The table below lists the mean nearest-neighbour distance, density and formation energy of 10 crystals of space group P4/mmm, all of which were calculated with PBEsol in VASP 6.6.1.

| crystal | mean nearest-neighbour distance (Å) | density (g/cm³) | formation energy (eV/atom) |
|---|---|---|---|
| TlAuBi2 | 3.31 | 13.034 | 0.1110 |
| Y2InPdSn4 | 3.11 | 7.922 | -0.6046 |
| AgBiSe2 | 2.83 | 8.190 | -0.1604 |
| BiSe3 | 2.74 | 7.350 | 0.1691 |
| Cd2Hg2SeO3 | 2.28 | 9.540 | -0.4415 |
| NbSe2F | 2.25 | 4.493 | -1.1243 |
| ZrNb2Pb3O9 | 2.19 | 8.541 | -2.2381 |
| Ba2Ca2MgPd3O8 | 2.13 | 5.504 | -1.7683 |
| Ca2NbAlO6 | 2.03 | 4.284 | -3.0505 |
| Ca2TiNiO6 | 2.01 | 4.422 | -2.4323 |

The density ranges from 4.284 g/cm³ for Ca2NbAlO6 up to 13.034 g/cm³ for TlAuBi2. The table suggests that a higher density goes, more often than not, with a larger mean nearest-neighbour distance. This tendency does not hold everywhere. Cd2Hg2SeO3 has a higher density than Y2InPdSn4 (9.540 g/cm³ against 7.922 g/cm³), yet its mean nearest-neighbour distance of 2.28 Å is smaller than the 3.11 Å of Y2InPdSn4. For the rest of the table the mean density is 8.439 g/cm³, whereas for the 3 crystals that contain calcium it is 4.737 g/cm³.